# Computed band gaps of crystals that contain indium

We run PBE+D4 calculations in VASP on 9 crystals that contain indium and collect their band gaps in the table below. Before these calculations, we relax the crystal structures with a different method, PBE. We don't compute the mean atomic mass. It follows directly from the chemical formula. PBE+D4 tends to give band gaps that are smaller than measured.

```
crystal,structure,band gap (eV),mean atomic mass (u)
GaInTeS,Pm,0.997,86.1
AlGaIn2O6,R3,1.964,42.2
GaInO3,Cm,1.145,46.5
In2CO,P4/mmm,0.000,64.4
Al2Ga2InSb5,R3m,0.000,91.7
Ga2InP3,P3m1,0.773,57.9
AlGaIn2N4,Cm,0.728,47.8
InP,zinc blende,0.453,72.9
InHg,R-3m,0.000,157.7
```

When the band gap goes up, the mean atomic mass mostly goes down. Compare GaInTeS with In2CO. With 0.997 eV against 0.000 eV, GaInTeS has the larger band gap, yet its mean atomic mass of 86.1 u comes out higher than the 64.4 u we find for In2CO. If we split the table, the 6 crystals that contain gallium average 0.934 eV in band gap, while the rest average 0.151 eV.